### Band gaps of crystals of space group I-4m2

I run SCAN calculations in GPAW 26.7.0 for 7 crystals of space group I-4m2, and the table shows the resulting band gaps. These values use structures that I first relax with PBE. Unlike the other columns, the mean atomic mass follows directly from the formula. The calculations do not tell us whether every one of these crystals can be made, and some are known only on paper.

```
crystal    mean atomic mass (u)  band gap (eV)
GaInSbP                      84            0.0
Al3As2P                      44            1.8
AlGa2PN2                     38            0.4
AlGa2As2P                    58            1.5
Ga3As2P                      65            0.9
In3As2P                      88            0.0
GePb3C2                     120            0.0
```

With one element going down a group (Al3As2P 1.8 eV, Ga3As2P 0.9 eV, In3As2P 0.0 eV), the band gap falls step by step. As a rule, though not a strict one, a crystal with a higher mean atomic mass has a smaller band gap. Compare AlGa2As2P with AlGa2PN2. The mean atomic mass is 58 u for AlGa2As2P and 38 u for AlGa2PN2. The band gap is 1.5 eV and 0.4 eV. So AlGa2As2P has the higher mean atomic mass and yet the larger band gap.